Calculations with PBE in Quantum ESPRESSO 7.5 supply the defect formation energy and outward shift of the neighbours of the 9 point defects in crystals that contain ruthenium gathered in the following table.

```
crystal  crystal structure                                                                 defect  defect formation energy (eV)  mean outward shift of neighbours (Å)
NbAlRu2            Heusler                                    Al-on-Ru antisite, cell of 32 atoms                           1.4                                   0.0
RuSb2                 Pnnm  Sb vacancy, −2.4% biaxial strain in the (001) plane, cell of 23 atoms                           2.9                                   0.1
NiRuGe4               R-3m                                           Ni vacancy, cell of 23 atoms                           1.4                                   0.0
Pt4Ru               I4/mmm                   Pt vacancy (next to 8 Pt and 4 Ru), cell of 24 atoms                           1.5                                   0.0
Ru                     fcc                                           Ru vacancy, cell of 26 atoms                           2.5                                   0.0
AlRu             CsCl type                                    Al-on-Ru antisite, cell of 32 atoms                          -1.1                                   0.1
Al2Ru               I4/mmm                                           Ru vacancy, cell of 26 atoms                           0.9                                   0.0
Al2RhRu                 Pm                             Al vacancy (site 6 of 6), cell of 23 atoms                           4.2                                   0.0
RuGe                 P2_13                                           Ge vacancy, cell of 31 atoms                           2.4                                  -0.1
```

Here the defect formation energy and the outward shift of the neighbours appear to vary independently of each other. Of the crystals listed, the Al vacancy in Al2RhRu has the highest defect formation energy, 4.2 eV, and the Al-on-Ru antisite in AlRu the lowest, -1.1 eV. Only neutral defects are treated, and their energies are for atoms exchanged with the pure elements.